### Calculated values of band gap and volume per atom for crystals of space group Ia-3

Using the unnamed code, we computed the band gap and volume per atom of 9 crystals of space group Ia-3 at the PBEsol level. The results are listed in the table.

```
crystal	band gap (eV)	volume per atom (Å³)
Be3P2	0.7	12.997
Zn3P2	0.2	17.889
V2O3	0.0	10.004
Gd2O3	2.8	15.403
Hg3P2	0.0	23.826
La2O3	3.4	17.945
Mg3P2	1.5	21.529
Si	0.0	18.006
Sc2O3	3.9	11.722
```

Values of the volume per atom span the interval between 10.004 Å³, found for V2O3, and 23.826 Å³, found for Hg3P2. Across the crystals listed, the band gap gives no reliable indication of the volume per atom. The mean volume per atom is 13.768 Å³ among the 4 crystals that contain oxygen and 18.849 Å³ among the remaining ones.